The following table gives calculated values for the minimum direct gap and mean nearest-neighbour distance of 7 crystals that contain indium. The calculations were carried out in GPAW with PW91. The column of mean atomic masses requires no calculation of this kind, since it is determined by the formula alone.

<table>
<tr><th>crystal</th><th>minimum direct gap (eV)</th><th>mean atomic mass (u)</th><th>mean nearest-neighbour distance (Å)</th></tr>
<tr><td>InAlSb2 (R3m)</td><td>0.23</td><td>96.3</td><td>2.73</td></tr>
<tr><td>Al2InSb2As (I-4m2)</td><td>0.31</td><td>81.2</td><td>2.64</td></tr>
<tr><td>GaIn3AsP3 (Pmm2)</td><td>0.21</td><td>72.8</td><td>2.51</td></tr>
<tr><td>Al2GaInP4 (P3m1)</td><td>1.06</td><td>45.3</td><td>2.41</td></tr>
<tr><td>GaInN2 (P3m1)</td><td>0.21</td><td>53.1</td><td>2.04</td></tr>
<tr><td>Sc2AlInN4 (P3m1)</td><td>1.68</td><td>36.0</td><td>2.04</td></tr>
<tr><td>AlInCu2O4 (P-3m1)</td><td>1.29</td><td>41.6</td><td>1.92</td></tr>
</table>

When we compare mean nearest-neighbour distance and mean atomic mass, we find that the two tend to rise together: a larger mean nearest-neighbour distance mostly goes with a higher mean atomic mass. The trend does not hold for Al2GaInP4 and GaInN2. Although the mean nearest-neighbour distance of Al2GaInP4 is larger (2.41 Å compared with 2.04 Å), its mean atomic mass of 45.3 u is lower than the 53.1 u of GaInN2. Among these crystals, the mean nearest-neighbour distance is largest for InAlSb2 and smallest for AlInCu2O4, with values of 2.73 Å and 1.92 Å respectively.

These results do not settle whether each crystal can be made in practice. Some of the crystals considered here exist only on paper.